The following table contains calculated values of the band gap and effective electron mass for 13 crystals that contain gallium. The calculations were performed in SIESTA 5.4.2 with PBE. Prior to these calculations, all structures were relaxed with PBEsol. The mean atomic mass is included for reference. It is determined by the formula, not by the calculations. Band gaps calculated with PBE are usually smaller than measured ones.

| crystal | structure | mean atomic mass (u) | band gap (eV) | electron mass (mₑ) |
|---|---|---|---|---|
| LiGaS2 | Pca2_1 | 35.2 | 2.298 | 0.377 |
| Ga2O3 | R-3c | 37.5 | 2.660 | 0.223 |
| MgGa2O4 | spinel | 32.5 | 3.336 | 0.286 |
| Sc2AlGaN4 | P2/m | 30.3 | 0.950 | 0.379 |
| ScAlGa4In2O12 | P1 | 38.6 | 2.169 | 0.261 |
| NaLiGa2Se4 | C222_1 | 60.7 | 2.027 | 0.261 |
| Y2GaN3 | R3 | 48.3 | 1.672 | 0.332 |
| Sc2AlGaN4 | Cm | 30.3 | 0.970 | 0.398 |
| LiGaS2 | P2_1 | 35.2 | 2.533 | 0.387 |
| Ga2S3 | R-3c | 47.1 | 0.515 | 0.075 |
| AlGa2As3 | I-4m2 | 65.2 | 0.912 | 0.061 |
| ScAl2GaO6 | R3 | 26.5 | 4.673 | 0.471 |
| Mg3AlGaO6 | R3m | 24.1 | 3.068 | 0.335 |

A tendency is apparent: where the effective electron mass is larger, the mean atomic mass is usually lower. The tendency is not followed by Y2GaN3 and Ga2O3. Here Y2GaN3 has the larger effective electron mass, 0.332 mₑ compared with 0.223 mₑ, while its mean atomic mass of 48.3 u is higher than the value of 37.5 u for Ga2O3. The effective electron mass ranges from 0.061 mₑ for AlGa2As3 to 0.471 mₑ for ScAl2GaO6.